**How gallium-doped crystals compare: substitution energy and distance to the site's neighbours**

This table covers 16 gallium-doped crystals. Its columns show the substitution energy and distance to the site's neighbours. Each value is the result of a calculation with MACE-MPA-0+D3(BJ), done in MACE.

```
crystal,crystal structure,defect,substitution energy (eV),mean distance to neighbours (Å)
MgGeP2,Pna2_1,"Ga-doped, cell of 32 atoms",-0.45,2.35
BaSi2,P4_332,"Ga-doped, cell of 24 atoms",-0.15,2.48
GeSnS4,P3m1,"Ga-doped, cell of 24 atoms",0.10,2.47
NaCdSb,Pnma,"Ga-doped, cell of 24 atoms",0.17,2.80
ZrSnSe2S2,P3m1,"Ga-doped, cell of 24 atoms",0.18,2.51
Al3As2P,I-4m2,"Ga-doped, cell of 30 atoms",0.22,2.46
Al5InP6,Cm,"Ga-doped, cell of 24 atoms",0.39,2.37
ZnHgTeS,Pmm2,"Ga-doped, cell of 32 atoms",0.47,2.52
Zn6SeS5,P3m1,"Ga-doped, cell of 36 atoms",0.49,2.31
ZrSiC2,R3m,"Ga-doped, cell of 28 atoms",0.51,2.21
MnAlFe2,Immm,"Ga-doped, +0.75% biaxial strain in the (100) plane, cell of 32 atoms",0.56,2.45
Si3Sn2C5,R3m,"Ga-doped, cell of 30 atoms",0.94,2.08
Ba2ZnGe2O7,P-42_1m,"Ga-doped, cell of 24 atoms",1.29,1.87
SiC,R3m,"Ga-doped, −1% biaxial strain in the (111) plane, cell of 32 atoms",1.66,1.99
MgO,wurtzite,"Ga-doped, cell of 36 atoms",2.36,1.90
Si3N4,P31c,"Ga-doped, cell of 28 atoms",2.98,1.87
```

Crystals with a higher substitution energy mostly have a smaller distance to the site's neighbours. The rule is not strict, though. Not every crystal fits. Ga-doped ZnHgTeS has a higher substitution energy than Ga-doped MgGeP2, 0.47 eV against -0.45 eV. Yet its distance to the site's neighbours is larger, 2.52 Å against 2.35 Å.

The 3 crystals that contain phosphorus have a mean substitution energy of 0.05 eV. The others average 0.89 eV. At the top for substitution energy stands Ga-doped Si3N4, with 2.98 eV. At the bottom stands Ga-doped MgGeP2, with -0.45 eV.